Computed minimum optical phonon frequency, formation energy, bulk modulus and Debye temperature of crystals of three elements

The table below lists the minimum optical phonon frequency, formation energy, bulk modulus and Debye temperature of 16 crystals of three elements, calculated with MACE-MPA-0 in MACE.

| crystal | min. optical phonon at Γ (cm⁻¹) | formation energy (eV/atom) | bulk modulus (GPa) | elastic Debye temperature (K) |
|---|---|---|---|---|
| SiGe2Pb (Pmm2) | 56.4 | 0.222 | 49 | 202.43 |
| Si5Sn2Pb (Cmm2) | 45.0 | 0.214 | 56 | 226.61 |
| MnBC (P-6m2) | 161.3 | −0.016 | 235 | 784.52 |
| CoNiB (Ima2) | 137.1 | −0.260 | 246 | 588.92 |
| GeSnS2 (P4/mmm) | −134.5 | −0.272 | 67 | 278.51 |
| ZrZn2In (P4/mmm) | 101.1 | −0.297 | 96 | 353.03 |
| Cd3Hg2Te5 (R3m) | 17.7 | −0.371 | 35 | 144.17 |
| BaBe2As2 (I4/mmm) | 86.4 | −0.618 | 71 | 312.10 |
| VCrP2 (Imm2) | 170.7 | −0.624 | 164 | 619.80 |
| KAsO2 (R-3m) | −191.0 | −1.171 | 80 | 448.64 |
| NaSbO3 (cubic perovskite) | 68.0 | −1.646 | 149 | 626.17 |
| Mg3CdO4 (Cm) | 64.2 | −2.308 | 108 | 441.76 |
| AlInO3 (R-3) | 136.0 | −2.394 | 186 | 584.86 |
| Mg2SiO4 (spinel) | 191.5 | −2.892 | 161 | 871.14 |
| HfTaO4 (R-3m) | 77.1 | −3.106 | 281 | 432.09 |
| Zr3Hf2O10 (C2/m) | 81.5 | −3.534 | 237 | 507.52 |

There is a broad tendency for the minimum optical phonon frequency to follow the Debye temperature, so that a higher Debye temperature mostly comes with a higher minimum optical phonon frequency. Among the crystals that break the pattern are KAsO2 and SiGe2Pb, where a higher Debye temperature for KAsO2 (448.64 K against 202.43 K) goes with a lower minimum optical phonon frequency (−191.0 cm⁻¹ against 56.4 cm⁻¹). No crystal here exceeds Mg2SiO4 in minimum optical phonon frequency, and none falls below KAsO2, whose value of −191.0 cm⁻¹ compares with 191.5 cm⁻¹ for Mg2SiO4. Although KAsO2 and Mg3CdO4 are almost equal in Debye temperature (448.64 K and 441.76 K), they differ markedly in minimum optical phonon frequency (−191.0 cm⁻¹ and 64.2 cm⁻¹). Some frequencies in the table are listed with a negative sign. These are imaginary frequencies, and their presence means that the structure is not stable as given.